## Crystals that contain rhodium: calculated formation energy and net spin moment per atom

Below are formation energy and net spin moment per atom of 8 crystals that contain rhodium. They come from PBEsol calculations run in the unnamed plane-wave code.

| crystal | structure | formation energy (eV/atom) | net moment per atom (μB) |
|---|---|---|---|
| CoCuAgRh | P1 | 0.25 | 0.61 |
| CoNi2Rh | C2/m | 0.05 | 0.94 |
| Co6PtRh4Ir | P1 | 0.04 | 1.05 |
| Co2RhMo | P4/mmm | -0.07 | 0.14 |
| Ta4Co6CuRh | Cm | -0.20 | 0.18 |
| V2CrRh5 | Cm | -0.29 | 0.00 |
| V2CrRh5 | Amm2 | -0.31 | 0.23 |
| FeRh2Se4 | P-1 | -0.36 | 0.00 |

Sorting by the net spin moment per atom roughly sorts the crystals by the formation energy as well, in the same direction. The tendency does not hold for Co6PtRh4Ir and CoCuAgRh. Co6PtRh4Ir has a larger net spin moment per atom (1.05 μB vs. 0.61 μB). Its formation energy is nonetheless lower (0.04 eV/atom vs. 0.25 eV/atom). The formation energy ranges from -0.36 eV/atom for FeRh2Se4 to 0.25 eV/atom for CoCuAgRh.